Comparing Young's modulus and elastic constant C11 across crystals that contain antimony

This table lists the Young's modulus and elastic constant C11 of 10 crystals that contain antimony. The values were calculated with MACE-MPA-0 in MACE. These results do not prove that the crystals can be made. Some of the crystals exist only on paper.

```json
[
  {"crystal": "Ni2SbAs", "structure": "P-6m2", "Young's modulus (GPa)": 129.87, "C11 (GPa)": 187.66},
  {"crystal": "Mg6Sb3As", "structure": "R-3m", "Young's modulus (GPa)": 45.88, "C11 (GPa)": 61.70},
  {"crystal": "Cr2AlSbSe6", "structure": "R3", "Young's modulus (GPa)": 60.84, "C11 (GPa)": 82.43},
  {"crystal": "Al4Sb3P", "structure": "P-43m", "Young's modulus (GPa)": 74.20, "C11 (GPa)": 84.27},
  {"crystal": "SrHfNi2Sb2", "structure": "R3m", "Young's modulus (GPa)": 94.65, "C11 (GPa)": 136.68},
  {"crystal": "Ca2CuSbO4", "structure": "P4/mmm", "Young's modulus (GPa)": 97.64, "C11 (GPa)": 245.46},
  {"crystal": "In4SbP2N", "structure": "R3m", "Young's modulus (GPa)": 52.24, "C11 (GPa)": 85.16},
  {"crystal": "Al2Ga2InSb5", "structure": "R3m", "Young's modulus (GPa)": 59.59, "C11 (GPa)": 84.01},
  {"crystal": "FeNiSb", "structure": "P-62m", "Young's modulus (GPa)": 63.30, "C11 (GPa)": 159.48},
  {"crystal": "MnNi2Sb", "structure": "Heusler", "Young's modulus (GPa)": 75.94, "C11 (GPa)": 140.56}
]
```

The table spans values of the Young's modulus from 45.88 GPa to 129.87 GPa. The top value is found for Ni2SbAs. The bottom value is found for Mg6Sb3As. In most cases, a higher Young's modulus goes with a higher elastic constant C11. The trend does not hold for Cr2AlSbSe6 and In4SbP2N. Cr2AlSbSe6 has a Young's modulus of 60.84 GPa, while In4SbP2N has 52.24 GPa. However, Cr2AlSbSe6 has an elastic constant C11 of 82.43 GPa, which is lower than the 85.16 GPa of In4SbP2N. Likewise, SrHfNi2Sb2 and FeNiSb go against the tendency. The Young's modulus is higher for SrHfNi2Sb2 (94.65 GPa) than for FeNiSb (63.30 GPa). The elastic constant C11 of SrHfNi2Sb2 (136.68 GPa) is nevertheless lower than that of FeNiSb (159.48 GPa). The mean Young's modulus differs between two groups. It is 90.94 GPa for the 4 crystals that contain nickel. It is 65.06 GPa for the others.